**Computed Fermi velocity and density of states near the Fermi level for crystals that contain nickel**

Using FLEUR MaX-R8.1 with PBEsol, the Fermi velocity and density of states near the Fermi level were computed for 10 crystals that contain nickel. The table below summarises the results. Before these calculations, the structures had been relaxed using LDA. The mean atomic mass given in the table was not a result of the calculations but followed from the chemical formula.

| crystal | structure | mean Fermi velocity (×10⁵ m/s) | DOS within 0.2 eV of the Fermi level (states/eV per atom) | mean atomic mass (u) |
|---|---|---|---|---|
| TaNiSi | half-Heusler | 3.95 | 0.7 | 89 |
| MnNiAg2 | P4/mmm | 3.91 | 0.6 | 82 |
| Al2CoNi | P4/mmm | 3.90 | 0.5 | 43 |
| VNi2 | Immm | 3.65 | 0.8 | 56 |
| NiPt | R-3m | 3.43 | 1.4 | 127 |
| CoNiB2 | P4/mmm | 3.38 | 0.5 | 35 |
| NiPd | R-3m | 2.98 | 1.5 | 83 |
| FeNi | CsCl type | 2.62 | 1.5 | 57 |
| NiMoSi | half-Heusler | 2.11 | 1.2 | 61 |
| ErNiSb | half-Heusler | 0.36 | 5.5 | 116 |

Crystals with a higher density of states near the Fermi level tended to have a lower Fermi velocity. This tendency did not hold for TaNiSi and CoNiB2. Although TaNiSi had the higher density of states near the Fermi level (0.7 states/eV per atom against 0.5 states/eV per atom), its Fermi velocity of 3.95 ×10⁵ m/s was higher than the 3.38 ×10⁵ m/s of CoNiB2. A further exception was NiPd: its density of states near the Fermi level of 1.5 states/eV per atom was higher than that of NiMoSi (1.2 states/eV per atom), yet its Fermi velocity (2.98 ×10⁵ m/s) was higher than the 2.11 ×10⁵ m/s found for NiMoSi.